Mean nearest-neighbour distance and density of states near the Fermi level for a set of crystals that contain zirconium

The following 14 crystals that contain zirconium were calculated with rSCAN in GPAW, and the table gives their mean nearest-neighbour distance and density of states near the Fermi level. Mean atomic masses in the table are derived from the formulae, not from the calculations.

| crystal | structure | mean nearest-neighbour distance (Å) | DOS within 0.2 eV of the Fermi level (states/eV per atom) | mean atomic mass (u) |
|---|---|---|---|---|
| ZrGa3 | I4/mmm | 2.790 | 0.22 | 75 |
| ZrN | NiAs type | 2.288 | 0.26 | 53 |
| ZrCu | CsCl type | 2.816 | 1.37 | 77 |
| ZrRu | CsCl type | 2.819 | 0.28 | 96 |
| ZrC | rock salt | 2.349 | 0.13 | 52 |
| ZrGa5Co | P4/mmm | 2.547 | 0.34 | 71 |
| ZrAl3 | I4/mmm | 2.829 | 0.25 | 43 |
| ZrNiGe2 | Pmn2_1 | 2.471 | 0.39 | 74 |
| ZrNi2 | cubic Laves | 2.582 | 0.94 | 70 |
| ZrHf | WC type | 3.153 | 0.76 | 135 |
| ZrOs | CsCl type | 2.831 | 0.18 | 141 |
| ZrH2 | fluorite | 2.073 | 0.44 | 31 |
| ZrCo2 | cubic Laves | 2.557 | 1.21 | 70 |
| ZrN | rock salt | 2.287 | 0.32 | 53 |

The largest mean nearest-neighbour distance in the table belongs to ZrHf (3.153 Å), the smallest to ZrH2 (2.073 Å). In general, the mean atomic mass is higher where the mean nearest-neighbour distance is larger. The relation is a tendency, not a rule. A counterexample is ZrAl3 against ZrNiGe2: its mean nearest-neighbour distance is larger (2.829 Å against 2.471 Å), but its mean atomic mass of 43 u is lower than the 74 u of ZrNiGe2. The mean nearest-neighbour distance of ZrRu (2.819 Å) is close to that of ZrOs (2.831 Å), while their mean atomic masses differ markedly: 96 u against 141 u.